# Density and volume per atom for a set of crystals of space group Fd-3m

Calculations with r2SCAN in the unnamed code gave the density and volume per atom of 10 crystals of space group Fd-3m, which are listed in the table. The column of mean atomic mass was derived from the chemical formula alone and was not calculated.

<table>
<tr><th>crystal</th><th>density (g/cm³)</th><th>volume per atom (Å³)</th><th>mean atomic mass (u)</th></tr>
<tr><td>ZnW</td><td>13.8</td><td>15.0</td><td>124.6</td></tr>
<tr><td>Co</td><td>8.7</td><td>11.3</td><td>58.9</td></tr>
<tr><td>InAs</td><td>7.0</td><td>22.5</td><td>94.9</td></tr>
<tr><td>NiO2</td><td>5.0</td><td>10.0</td><td>30.2</td></tr>
<tr><td>CsVN2</td><td>4.9</td><td>18.0</td><td>53.0</td></tr>
<tr><td>Si3N4</td><td>4.0</td><td>8.2</td><td>20.0</td></tr>
<tr><td>BN</td><td>2.9</td><td>7.0</td><td>12.4</td></tr>
<tr><td>KZn</td><td>2.8</td><td>30.6</td><td>52.2</td></tr>
<tr><td>B</td><td>2.3</td><td>7.7</td><td>10.8</td></tr>
<tr><td>SiO2</td><td>2.0</td><td>16.9</td><td>20.0</td></tr>
</table>

The volume per atom ranged from 7.0 Å³ for BN to 30.6 Å³ for KZn. In most pairs of crystals, the one with the larger volume per atom also had the higher mean atomic mass. Not every pair followed it. KZn had a larger volume per atom than ZnW (30.6 Å³ against 15.0 Å³), but a mean atomic mass of 52.2 u, which was lower than the 124.6 u of ZnW.